For 13 crystals that contain oxygen, we calculated the band gap and volume per atom using PBEsol as implemented in VASP, and the results are collected here.

| crystal | structure | band gap (eV) | volume per atom (Å³) |
|---|---|---|---|
| AlCdCuO3 | P3m1 | 0.00 | 10.50 |
| LaYTe2O2 | Aea2 | 0.00 | 21.51 |
| SrLaCuO4 | Cmcm | 0.00 | 12.88 |
| Al2CuO4 | spinel | 0.00 | 9.43 |
| ZrHfCd2O6 | P4/mmm | 0.00 | 13.52 |
| ZnCd2Sn3O6 | Cm | 1.01 | 17.59 |
| TiSnO3 | R-3 | 1.08 | 15.26 |
| Hf3SnO8 | Pmmm | 1.98 | 10.67 |
| ZrHfTi2O8 | C222 | 2.24 | 12.67 |
| ZrTiZn2O6 | R3 | 2.69 | 11.36 |
| Sc2TaNbO8 | Pnc2 | 2.95 | 11.45 |
| SrGa2Ge2O8 | P-3 | 2.97 | 15.19 |
| Ca2SiGeSn2O10 | C2 | 2.99 | 12.58 |

The volume per atom ranges from 9.43 Å³ for Al2CuO4 to 21.51 Å³ for LaYTe2O2. No clear trend links the volume per atom to the band gap within this table.

For the 3 crystals that contain copper, the volume per atom averages 10.94 Å³. The other crystals average 14.18 Å³. A similar volume per atom does not mean a similar band gap: AlCdCuO3 and Hf3SnO8 have 10.50 Å³ and 10.67 Å³, but 0.00 eV and 1.98 eV.